We ran PET-OMat-S+D3(BJ) calculations in UPET for 11 chromium-doped crystals, and the table gives their change in volume per atom and distance to the site's neighbours.

```
crystal    crystal structure                                                                defect  change in volume (%)  mean distance to neighbours (Å)
SnSiO4                  Cmmm                                            Cr-doped, cell of 24 atoms                  -3.0                            1.947
WMo3Se3S5                 Cm                                            Cr-doped, cell of 24 atoms                  -1.0                            2.378
WMo3Se4S4               P3m1                                            Cr-doped, cell of 36 atoms                  -0.7                            2.431
MoS2                P6_3/mmc                                            Cr-doped, cell of 24 atoms                  -1.3                            2.313
WMo3Se6S2                 Cm                                            Cr-doped, cell of 24 atoms                  -0.9                            2.403
ZnS                   P6_3mc                                            Cr-doped, cell of 32 atoms                   0.1                            2.342
WMoSeS3                 P3m1                                            Cr-doped, cell of 24 atoms                  -1.2                            2.321
WS2                      R3m                                            Cr-doped, cell of 48 atoms                  -0.7                            2.317
SnO2                P4_2/mnm                                            Cr-doped, cell of 24 atoms                  -2.8                            1.964
Mn4Al11                  P-1                                            Cr-doped, cell of 30 atoms                   0.7                            2.605
WMoSe4                 P-6m2  Cr-doped, −1.2% biaxial strain in the (0001) plane, cell of 24 atoms                  -0.4                            2.441
```

There is a tendency for the distance to the site's neighbours to be larger in crystals whose change in volume per atom is larger. Cr-doped ZnS and Cr-doped WMo3Se4S4 go against this. The change in volume per atom is 0.1 % for Cr-doped ZnS and -0.7 % for Cr-doped WMo3Se4S4, while the distance to the site's neighbours is 2.342 Å for Cr-doped ZnS and 2.431 Å for Cr-doped WMo3Se4S4, so Cr-doped ZnS has the smaller distance to the site's neighbours despite its larger change in volume per atom.